Change in volume per atom and maximum gap near the Fermi level of point defects in crystals that contain oxygen

This table holds change in volume per atom and maximum gap near the Fermi level of 9 point defects in crystals that contain oxygen. Each value is an r2SCAN result from the unnamed code.

```
crystal,crystal structure,defect,change in volume (%),max. gap near the Fermi level (eV)
PbTiO3,P2_1/m,"Bi-doped, cell of 30 atoms",0.613,2.32
ScTaO4,Pc,6.25% F,0.539,3.39
CaGe2O5,Pbam,"Se-doped, cell of 32 atoms",6.122,1.77
Cd3Cu2Sn3O8,C2,"Ag-doped, cell of 32 atoms",1.441,0.44
MgO2,Pa-3,"Ba-doped, cell of 48 atoms",5.037,3.97
SiO2,C2/c,"H-doped, cell of 24 atoms",2.370,3.60
LaAlO3,R-3c,"Mo-doped, cell of 40 atoms",3.031,2.40
SrTiO3,P4/mmm,"Cl-doped, +1.5% biaxial strain in the (001) plane, cell of 30 atoms",4.417,2.27
InGaZnO4,R3m,"Li-doped, cell of 28 atoms",0.625,1.60
```

Of all entries, Ba-doped MgO2 shows the largest maximum gap near the Fermi level (3.97 eV) and Ag-doped Cd3Cu2Sn3O8 the smallest (0.44 eV). Across these crystals, maximum gap near the Fermi level does not follow change in volume per atom in any clear way.